**Crystals of space group I4/mmm that contain silicon, calculated formation energy and mean nearest-neighbour distance**

The table lists formation energy and mean nearest-neighbour distance for 13 crystals of space group I4/mmm that contain silicon. All values were calculated at the r2SCAN level with the unnamed code.

```
crystal       formation energy (eV/atom)  mean nearest-neighbour distance (Å)
Ti2CdSi                            −0.26                               2.7605
Si2Sn                               0.56                               2.6376
YRh2Si2                            −1.20                               2.5293
YRu2Si2                            −0.98                               2.5229
LuRu2Si2                           −0.93                               2.5099
CaNi2Si2                           −0.65                               2.4460
CeCo2Si2                           −0.69                               2.4261
ZrCu2Si2                           −0.50                               2.4242
NiIr2Si6                           −0.49                               2.3989
Ba2SiO4                            −2.90                               2.0689
Sr2SiO4                            −3.07                               2.0282
Ca2SiO4                            −3.17                               1.9407
Li2La2Si3O10                       −2.96                               1.8342
```

On the whole, the mean nearest-neighbour distance is larger in crystals whose formation energy is higher. An example against the trend: NiIr2Si6 has a formation energy of −0.49 eV/atom, YRh2Si2 one of −1.20 eV/atom. The mean nearest-neighbour distance of NiIr2Si6 is 2.3989 Å, which is smaller than 2.5293 Å for YRh2Si2. The mean nearest-neighbour distance ranges from 1.8342 Å for Li2La2Si3O10 to 2.7605 Å for Ti2CdSi. In the series Ca2SiO4 1.9407 Å, Sr2SiO4 2.0282 Å, Ba2SiO4 2.0689 Å, each heavier element gives a larger value of mean nearest-neighbour distance.